**Crystals that contain zinc, calculated maximum zone-centre phonon frequency without LO shift, bulk modulus and shear modulus**

We calculated maximum zone-centre phonon frequency without LO shift, bulk modulus and shear modulus for 12 crystals that contain zinc with Stillinger-Weber, using LAMMPS 22 Jul 2025. The table gives the results.

\begin{tabular}{lrrrr}
\hline
crystal & structure & max. phonon at Γ, no LO shift (cm⁻¹) & bulk modulus (GPa) & shear modulus (GPa) \\
\hline
ZnCd3TeSe3 & P3m1 & 298 & 54.0 & 28.8 \\
Zn6Te5Se & P31m & 305 & 59.7 & 23.5 \\
Zn4Te3Se & Pm & 306 & 64.8 & 26.0 \\
ZnCd2HgSe4 & P3m1 & 312 & 56.4 & 26.7 \\
ZnHgSe2 & P6\_3mc & 317 & 58.9 & 22.5 \\
Zn6Te5S & Cm & 404 & 66.9 & 25.4 \\
ZnHg2Te2S & Imm2 & 406 & 55.1 & 16.8 \\
Zn3HgTe2SeS & P3m1 & 411 & 75.4 & 26.9 \\
Zn10TeSe8S & Cm & 426 & 71.0 & 30.3 \\
ZnCd2Hg2S5 & Cm & 426 & 65.6 & 28.6 \\
Zn3Cd2TeS4 & R3m & 444 & 88.1 & 34.7 \\
Zn5SeS4 & Cm & 462 & 82.1 & 28.6 \\
\hline
\end{tabular}

The maximum zone-centre phonon frequency without LO shift ranges from 298 cm⁻¹ for ZnCd3TeSe3 to 462 cm⁻¹ for Zn5SeS4. A higher maximum zone-centre phonon frequency without LO shift generally goes with a higher bulk modulus in this set. The trend does not hold for ZnHg2Te2S and Zn4Te3Se. With 406 cm⁻¹ against 306 cm⁻¹, the maximum zone-centre phonon frequency without LO shift of ZnHg2Te2S is higher, while its bulk modulus, 55.1 GPa against 64.8 GPa, is lower. ZnCd2HgSe4 is a further exception: its maximum zone-centre phonon frequency without LO shift is higher than that of Zn6Te5Se (312 cm⁻¹ against 305 cm⁻¹), yet its bulk modulus is lower (56.4 GPa against 59.7 GPa). The 7 crystals that contain sulfur have a mean maximum zone-centre phonon frequency without LO shift of 426 cm⁻¹, the others one of 308 cm⁻¹. ZnHg2Te2S and Zn3HgTe2SeS have nearly the same maximum zone-centre phonon frequency without LO shift (406 cm⁻¹ and 411 cm⁻¹) but clearly different bulk modulus (55.1 GPa and 75.4 GPa).